Computed reflectance at 589 nm, onset of strong absorption, extinction coefficient at 589 nm and extinction coefficient at 193 nm of crystals that contain magnesium

We compute the reflectance at 589 nm, onset of strong absorption, extinction coefficient at 589 nm and extinction coefficient at 193 nm of 11 crystals that contain magnesium with r2SCAN (shifted to the G0W0@r2SCAN gap), using VASP, and collect the results in the table.

\begin{tabular}{lrrrrr}
\hline
crystal & structure & reflectance at 589 nm (\%) & onset of absorption above 10 per μm (eV) & extinction coefficient at 589 nm & extinction coefficient at 193 nm \\
\hline
Mg2InAgS4 & I-42m & 14.3 & 4.167 & 0.000 & 1.099 \\
Mg4GaInAg2S8 & Amm2 & 14.2 & 4.325 & 0.000 & 0.986 \\
Mg2GaAgS4 & I-42m & 13.9 & 4.608 & 0.000 & 0.837 \\
MgSiAs2 & I-42d & 28.2 & 2.954 & 0.001 & 2.441 \\
MgBeGe2P4 & I-4 & 28.1 & 2.919 & 0.002 & 2.819 \\
MgBe3Ge4P8 & C2 & 28.4 & 3.091 & 0.004 & 2.952 \\
MgP4 & P2\_1/c & 28.6 & 2.944 & 0.076 & 2.440 \\
Mg2AsP7 & P1 & 29.5 & 2.784 & 0.118 & 2.557 \\
MgAs2P2 & P2\_1/c & 32.4 & 2.345 & 0.249 & 2.666 \\
MgAs3P & Pc & 34.4 & 2.197 & 0.370 & 2.713 \\
MgAs4 & P2\_1/c & 35.7 & 2.112 & 0.464 & 2.572 \\
\hline
\end{tabular}

Crystals with a higher reflectance at 589 nm mostly have a higher extinction coefficient at 589 nm as well. One exception involves MgSiAs2 and MgBeGe2P4. The reflectance at 589 nm of MgSiAs2 is higher (28.2 % against 28.1 %), but its extinction coefficient at 589 nm is lower (0.001 against 0.002).

Splitting the table, we find a mean reflectance at 589 nm of 14.1 % for the 3 crystals that contain sulfur and of 30.7 % for all others. MgAs4 shows the highest reflectance at 589 nm in the table (35.7 %), while Mg2GaAgS4 shows the lowest (13.9 %).

Such calculations cannot settle whether each crystal here can be made, and a few of them exist only on paper.